Listed here are 8 crystals that contain aluminium with their Young's modulus and minimum optical phonon frequency. These are calculated values, obtained with HSE06 in the unnamed plane-wave code, not measurements.

| crystal | structure | Young's modulus (GPa) | min. optical phonon at Γ (cm⁻¹) |
|---|---|---|---|
| LaAlGa | P-6m2 | 132.1 | 85 |
| NbAl5Ir2 | I4/mmm | 275.9 | 117 |
| AlCu2W | P4/mmm | 237.3 | 132 |
| Al3Co2 | P-3m1 | 213.5 | 212 |
| Zr3Al3Cu2Pd | P-62m | 187.0 | 132 |
| Al4CoNi2Cu | Pmmm | 209.9 | 110 |
| BaMgAl3 | I-4m2 | 89.5 | 111 |
| Al3InSe4 | Pm-3m | 75.1 | 59 |

Broadly, the minimum optical phonon frequency follows the Young's modulus: a higher Young's modulus mostly goes with a higher minimum optical phonon frequency. One exception is NbAl5Ir2. Its Young's modulus is higher than that of Al3Co2 (275.9 GPa against 213.5 GPa), yet its minimum optical phonon frequency is lower (117 cm⁻¹ against 212 cm⁻¹). Of the crystals listed, NbAl5Ir2 has the highest Young's modulus, at 275.9 GPa, and Al3InSe4 has the lowest Young's modulus, at 75.1 GPa.